This table brings together the mean nearest-neighbour distance and minimum optical phonon frequency of 18 crystals of space group P3m1. The numbers come from calculations with r2SCAN in the unnamed code. The mean atomic mass listed for each crystal is fixed by its formula and is not an outcome of the calculations.

| crystal | mean nearest-neighbour distance (Å) | mean atomic mass (u) | min. optical phonon at Γ (cm⁻¹) |
|---|---|---|---|
| InAgAuSb | 2.81 | 135.35 | 65.2 |
| WMoGe | 2.69 | 117.47 | 25.1 |
| BeCd5Te4Se2 | 2.66 | 103.28 | 20.0 |
| Cd4TeSe3 | 2.68 | 101.77 | 24.7 |
| AlIn3As4 | 2.57 | 83.89 | 38.3 |
| Al5InSb6 | 2.69 | 81.69 | 29.2 |
| Ga3BiP2 | 2.42 | 80.02 | 39.1 |
| TiMoGe | 2.61 | 72.15 | 138.3 |
| Nb3Al2WC2 | 2.33 | 67.57 | 77.9 |
| Ga3AlAs4 | 2.45 | 66.98 | 52.1 |
| Ga3InAs2P2 | 2.42 | 66.97 | 43.2 |
| Zr3HfAl2C2 | 2.47 | 66.27 | 64.7 |
| GaNiCu | 2.47 | 63.99 | 105.2 |
| Zn8Se3S5 | 2.36 | 57.52 | 29.2 |
| AlGaIn4N6 | 2.04 | 53.34 | 51.9 |
| Ga3AlN4 | 1.92 | 36.52 | 111.1 |
| GeSiC2 | 1.91 | 31.18 | 214.0 |
| Al2PN | 2.02 | 24.74 | 159.1 |

Sorting the table by mean atomic mass shows that the mean nearest-neighbour distance mostly increases along with it, in the sense that a higher mean atomic mass tends to go with a larger mean nearest-neighbour distance. Not every crystal fits, though. Nb3Al2WC2 has a mean atomic mass of 67.57 u against 63.99 u for GaNiCu, but its mean nearest-neighbour distance, at 2.33 Å, is smaller than the 2.47 Å of GaNiCu. Ga3BiP2 and Zr3HfAl2C2 break the pattern as well: Ga3BiP2 has the higher mean atomic mass (80.02 u against 66.27 u), yet its mean nearest-neighbour distance is smaller than that of Zr3HfAl2C2 (2.42 Å against 2.47 Å). The largest mean nearest-neighbour distance belongs to InAgAuSb and the smallest mean nearest-neighbour distance to GeSiC2, with 2.81 Å and 1.91 Å respectively.